The table below lists the volume per atom and density of 13 crystals that contain tellurium, all calculated with PBE in VASP 6.6.1.

| crystal | structure | volume per atom (Å³) | density (g/cm³) |
|---|---|---|---|
| NaScTe2 | Cmmm | 56.1 | 2.39 |
| Zr2NbTe4 | F-43m | 39.0 | 4.79 |
| Cd3HgTe4 | P-4m2 | 36.5 | 5.97 |
| SnTe | Fmmm | 33.3 | 6.14 |
| CdAg2SiTe4 | I-4 | 32.4 | 5.55 |
| Pb3TeSe2 | Imm2 | 32.4 | 7.75 |
| CdTe6 | R-3m | 31.6 | 6.59 |
| In3SbTe2 | P-3m1 | 30.2 | 6.60 |
| RbNbTe2 | P-6m2 | 29.9 | 6.02 |
| Hf4Te | Fd-3m | 28.1 | 9.96 |
| TiTe2 | C2/m | 27.9 | 6.01 |
| Hf5Te | P6/mmm | 25.2 | 11.22 |
| PtTe | R-3m | 23.8 | 11.27 |

Of the crystals in the table, NaScTe2 has the largest volume per atom, at 56.1 Å³, and PtTe has the smallest, at 23.8 Å³. Broadly speaking, where the volume per atom is larger, the density is lower. Compared with TiTe2, Pb3TeSe2 has the larger volume per atom (32.4 Å³ against 27.9 Å³), yet its density of 7.75 g/cm³ is higher than the 6.01 g/cm³ of TiTe2. Pb3TeSe2 has more room per atom than TiTe2, yet it is the denser of the two. Its atoms are heavier on average, at 151.19 u compared with 101.02 u, and since density is mean atomic mass divided by volume per atom, that is enough to account for it. Although Hf4Te and TiTe2 are almost level in volume per atom (28.1 Å³ against 27.9 Å³), the density of Hf4Te is 9.96 g/cm³ and that of TiTe2 is 6.01 g/cm³.